**Worked example: change in volume per atom and distance to the site's neighbours of point defects in crystals that contain tantalum**

We begin with a table of 12 point defects in crystals that contain tantalum, giving the change in volume per atom and distance to the site's neighbours of each as calculated with r2SCAN+D3(BJ) in the unnamed program.

\begin{tabular}{lrrrr}
\hline
crystal & crystal structure & defect & change in volume (\%) & mean distance to neighbours (Å) \\
\hline
TaW3Te2S6 & P3m1 & Sb-doped, cell of 36 atoms & -0.450 & 3.00 \\
TaTe4 & P4/mcc & Nb-doped, cell of 40 atoms & -0.129 & 2.89 \\
TaSe2 & P6\_3/mmc & N-doped, cell of 24 atoms & -1.431 & 2.02 \\
YTaO4 & P2/c & 12.5\% Se & 17.534 & 2.49 \\
TaS2 & R3m & Sb-doped, cell of 24 atoms & 1.308 & 2.84 \\
K3TaO8 & I-42m & Hf-doped, cell of 48 atoms & 0.965 & 2.11 \\
Ta2O5 & Pmmn & 25\% Sn & 2.054 & 2.05 \\
TaW2MoS8 & Pmm2 & As-doped, cell of 24 atoms & 0.773 & 2.58 \\
TaSn2Se4S2 & P3m1 & N-doped, cell of 36 atoms & -0.349 & 2.03 \\
Ba2LaTaO6 & R-3 & Mo-doped, cell of 40 atoms & -0.460 & 1.98 \\
TaMo3Se2S6 & Pm & N-doped, cell of 24 atoms & -0.345 & 1.99 \\
Hf4TaTe4S6 & P-3m1 & Cl-doped, cell of 60 atoms & -0.685 & 2.64 \\
\hline
\end{tabular}

Looking down the distance to the site's neighbours column, the values run from 1.98 Å for Mo-doped Ba2LaTaO6 up to 3.00 Å for Sb-doped TaW3Te2S6. No clear tendency links the changes in volume per atom to the distances to the site's neighbours of these crystals. If we group together the 3 crystals that contain tellurium, their distances to the site's neighbours average 2.84 Å. The other crystals average 2.23 Å.